# Crystals of three elements: density, mean nearest-neighbour distance and formation energy

The table below gives the density, mean nearest-neighbour distance and formation energy of 8 crystals of three elements, calculated with MACE-MPA-0 in MACE.

\begin{tabular}{lrrrr}
\hline
crystal & structure & density (g/cm³) & mean nearest-neighbour distance (Å) & formation energy (eV/atom) \\
\hline
ScZnAu6 & C2/m & 15.1 & 2.881 & -0.32 \\
Zn4GaRe & F-43m & 10.3 & 2.579 & 0.29 \\
CeGaO3 & cubic perovskite & 7.3 & 2.108 & -2.64 \\
In2BAs3 & Imm2 & 5.4 & 2.317 & 0.03 \\
Ti5CN4 & R-3m & 5.3 & 2.119 & -1.62 \\
Co3RuSi8 & C2/m & 5.2 & 2.329 & -0.42 \\
Sc5Ga3O12 & R3 & 4.6 & 2.001 & -3.01 \\
HfTiO4 & Pmn2\_1 & 4.2 & 1.906 & -3.41 \\
\hline
\end{tabular}

On the whole, mean nearest-neighbour distance and density move in the same direction here. Crystals with a larger mean nearest-neighbour distance mostly show a higher density. A counterexample is Co3RuSi8, which has a larger mean nearest-neighbour distance than CeGaO3 (2.329 Å against 2.108 Å) and still a density that is lower (5.2 g/cm³ against 7.3 g/cm³). Of all the crystals listed, ScZnAu6 has the highest density (15.1 g/cm³) and HfTiO4 the lowest (4.2 g/cm³).